The following table gives the density, formation energy and mean nearest-neighbour distance of 10 crystals that contain oxygen, as calculated with SevenNet-0 in SevenNet.

```
crystal,density (g/cm³),formation energy (eV/atom),mean nearest-neighbour distance (Å)
ZrHf2O6 (I4/mmm),9.09,-3.44,2.20
Sr3Hf2TaO9 (P-3m1),7.49,-3.21,2.21
SrLiLaTi3O9 (P3m1),4.76,-3.10,2.00
Hf2TiPb3O9 (Cm),9.25,-2.52,2.09
Si3GeO8 (P3m1),2.17,-2.50,1.62
Ti2N2O (Cmc2_1),2.82,-1.86,1.87
MgZnGe4O10 (Amm2),5.06,-1.75,1.89
Zn4SiSnO8 (C2/m),5.70,-1.71,1.92
SiGe2PbO8 (P3m1),3.07,-1.56,1.71
Cd2SO (P4/mmm),6.61,-0.61,2.56
```

The density ranged from 2.17 g/cm³ for Si3GeO8 to 9.25 g/cm³ for Hf2TiPb3O9. The density and the mean nearest-neighbour distance tended to rise together: where the density was higher, the mean nearest-neighbour distance was usually larger as well.

An exception to this tendency was Hf2TiPb3O9: its density was higher than that of Cd2SO (9.25 g/cm³ against 6.61 g/cm³), yet its mean nearest-neighbour distance was smaller (2.09 Å against 2.56 Å). Among the crystals in the table, 3 contain hafnium. Their mean density was 8.61 g/cm³, while that of the others was 4.31 g/cm³.